The table lists the Fermi velocity, net spin moment per atom, degree of spin polarisation near the Fermi level and density of 10 crystals with the Heusler structure. All values were calculated with TPSS in VASP.

```
crystal,mean Fermi velocity (×10⁵ m/s),net moment per atom (μB),degree of spin polarisation (%),density (g/cm³)
MnAg2Sn,7.352,1.05,34,8.9
MnGaPd2,6.525,1.03,20,9.7
MnGaPt2,6.378,1.04,17,14.5
MnNi2Sn,4.654,1.01,26,9.0
MnRh2Sn,4.530,1.21,23,10.4
MnAlNi2,4.342,1.04,36,7.0
MnGaNi2,4.246,1.02,35,8.5
VBeFe2,2.401,0.22,73,7.0
MnGaCo2,2.144,1.02,72,8.9
MnAlCo2,1.596,1.00,84,7.4
```

Consider MnGaNi2 8.5 g/cm³, MnGaPd2 9.7 g/cm³, MnGaPt2 14.5 g/cm³. One element goes down a group from each crystal to the next. The density rises every time. The density and the degree of spin polarisation near the Fermi level tend to move in opposite directions. A higher density mostly goes with a lower degree of spin polarisation near the Fermi level.

The tendency does not hold for MnGaCo2 and MnGaNi2. The density of MnGaCo2 is higher (8.9 g/cm³, against 8.5 g/cm³ for MnGaNi2). Its degree of spin polarisation near the Fermi level is higher (72 %, against 35 %). Compare MnNi2Sn (density 9.0 g/cm³) with MnGaCo2 (density 8.9 g/cm³). The density is nearly the same. The degree of spin polarisation near the Fermi level is not: 26 % against 72 %.